Calculations with rev-vdW-DF2 in Quantum ESPRESSO 7.5 gave the density, volume per atom and elastic constant C11 of 8 crystals that contain molybdenum, which the table reports.

| crystal | structure | density (g/cm³) | volume per atom (Å³) | C11 (GPa) |
|---|---|---|---|---|
| MoS2 | P6_3/mmc | 4.94 | 17.95 | 221 |
| MoSeS | P3m1 | 6.04 | 18.96 | 179 |
| WMoS4 | P-6m2 | 6.28 | 17.99 | 234 |
| MoSe2 | P6_3/mmc | 6.86 | 20.48 | 176 |
| MoTeSe | P-6m2 | 7.29 | 22.97 | 150 |
| MoTeSe | P6_3mc | 7.30 | 22.93 | 151 |
| WMoSe4 | P-6m2 | 8.03 | 20.53 | 184 |
| WMoTe2Se2 | P-6m2 | 8.34 | 22.99 | 159 |

As a tendency, the crystals with the larger volumes per atom have the lower elastic constants C11. The tendency does not hold for WMoS4 compared with MoS2. Although the volume per atom of WMoS4 is larger, at 17.99 Å³ against 17.95 Å³, its elastic constant C11 of 234 GPa is higher than the 221 GPa of MoS2. For the 3 crystals that contain sulfur, the mean elastic constant C11 is 211 GPa. The remaining entries average 164 GPa.